Minimum optical phonon frequencies of crystals of space group P-6m2, a worked exercise

The minimum optical phonon frequencies of 15 crystals of space group P-6m2 appear in the table that follows. They come from calculations with PET-MAD-S 1.6+D3(BJ), carried out in UPET 0.3.1. Unlike the other columns, the mean atomic mass needs no calculation beyond the formula itself.

<table>
<tr><th>crystal</th><th>min. optical phonon at Γ (cm⁻¹)</th><th>mean atomic mass (u)</th></tr>
<tr><td>GaTlTeSe</td><td>16</td><td>120</td></tr>
<tr><td>WTeS</td><td>20</td><td>114</td></tr>
<tr><td>GaInTeSe</td><td>18</td><td>98</td></tr>
<tr><td>La2Se2S</td><td>-70</td><td>94</td></tr>
<tr><td>Lu2BeP2S</td><td>31</td><td>75</td></tr>
<tr><td>GaSe</td><td>18</td><td>74</td></tr>
<tr><td>InS</td><td>22</td><td>73</td></tr>
<tr><td>Ga4Se3S</td><td>14</td><td>68</td></tr>
<tr><td>WMoS4</td><td>32</td><td>68</td></tr>
<tr><td>WMoO4</td><td>24</td><td>57</td></tr>
<tr><td>MoSnS4</td><td>37</td><td>57</td></tr>
<tr><td>InBAsN</td><td>33</td><td>54</td></tr>
<tr><td>GaBAsN</td><td>28</td><td>42</td></tr>
<tr><td>LaBe2N2Cl</td><td>-84</td><td>37</td></tr>
<tr><td>BeAl2P2S</td><td>-64</td><td>26</td></tr>
</table>

- The highest minimum optical phonon frequency in the table belongs to MoSnS4, at 37 cm⁻¹, and the lowest to LaBe2N2Cl, at -84 cm⁻¹.
- No clear tendency links the mean atomic masses to the minimum optical phonon frequencies of these crystals.
- Taking the 3 crystals that contain beryllium on their own, we find a mean minimum optical phonon frequency of -39 cm⁻¹. For the remainder the mean is 16 cm⁻¹.

Look first at the sign of each phonon frequency in the table. A minus sign marks an imaginary frequency, and one such frequency is enough to show that the structure is not stable in this form. Whether all of these crystals can actually be made is not something these calculations reveal, and some have so far existed only on paper.